Below are 7 crystals that contain oxygen. Their band gap and maximum zone-centre phonon frequency without LO shift were calculated using optB86b-vdW as implemented in VASP 6.6.1.

| crystal | structure | band gap (eV) | max. phonon at Γ, no LO shift (cm⁻¹) |
|---|---|---|---|
| HfO2 | rutile | 3.9 | 794.89 |
| TiO2 | I4_1/amd | 2.0 | 616.34 |
| Ca3SnO | Pm-3m | 0.0 | 304.37 |
| SrCaO4 | I422 | 2.6 | 844.15 |
| CO2 | Cmce | 6.5 | 2348.23 |
| AgWO3 | cubic perovskite | 0.0 | 637.10 |
| PbO | P4/nmm | 1.3 | 398.22 |

On the whole, the band gap is larger where the maximum zone-centre phonon frequency without LO shift is higher. The tendency does not hold for AgWO3 against PbO: the maximum zone-centre phonon frequency without LO shift is higher for AgWO3 (637.10 cm⁻¹ against 398.22 cm⁻¹), whereas its band gap is smaller (0.0 eV against 1.3 eV). The maximum zone-centre phonon frequency without LO shift ranges from 304.37 cm⁻¹ for Ca3SnO to 2348.23 cm⁻¹ for CO2.